Table of calculated volume per atom and density: crystals of two elements

Listed below are the volume per atom and density of 10 crystals of two elements, as calculated with PBE+D3(BJ) in VASP. The column of mean atomic masses is given by the formula of each crystal rather than by the calculations.

| crystal | mean atomic mass (u) | volume per atom (Å³) | density (g/cm³) |
|---|---|---|---|
| CaC8 (P6/mmm) | 15.13 | 10.5 | 2.4 |
| TiC8 (P6/mmm) | 15.99 | 8.8 | 3.0 |
| Ca3Lu (Cu3Au type) | 73.80 | 36.8 | 3.3 |
| V2O5 (Pmmn) | 25.98 | 12.8 | 3.4 |
| PF2 (cubic Laves) | 22.99 | 10.8 | 3.5 |
| RbBr (CsCl type) | 82.69 | 34.7 | 4.0 |
| BaTe (rock salt) | 132.47 | 42.8 | 5.1 |
| Sn3Te (Cu3Au type) | 120.93 | 27.9 | 7.2 |
| Nb3Sn (Pm-3n) | 99.36 | 18.1 | 9.1 |
| ZnAu (CsCl type) | 131.18 | 15.5 | 14.1 |

Values of the density range from 2.4 g/cm³ for CaC8 to 14.1 g/cm³ for ZnAu. In most cases, the mean atomic mass is higher where the density is higher.

One deviation is seen for PF2 compared with Ca3Lu: the density is higher for PF2 (3.5 g/cm³) than for Ca3Lu (3.3 g/cm³), whereas the mean atomic mass of PF2 (22.99 u) is lower than that of Ca3Lu (73.80 u). The lower density of Ca3Lu compared with PF2 is due to its larger volume per atom, 36.8 Å³ against 10.8 Å³. This outweighs the heavier atoms of Ca3Lu. In the comparison of Nb3Sn with BaTe, a similar deviation is observed. The higher density is found for Nb3Sn, with 9.1 g/cm³ against 5.1 g/cm³, while the mean atomic mass of Nb3Sn, 99.36 u, is lower than the 132.47 u calculated for BaTe. For BaTe, a higher mean atomic mass is found than for Nb3Sn, yet its density is lower. Its atoms take up more room, at 42.8 Å³ against 18.1 Å³, and this accounts for the difference.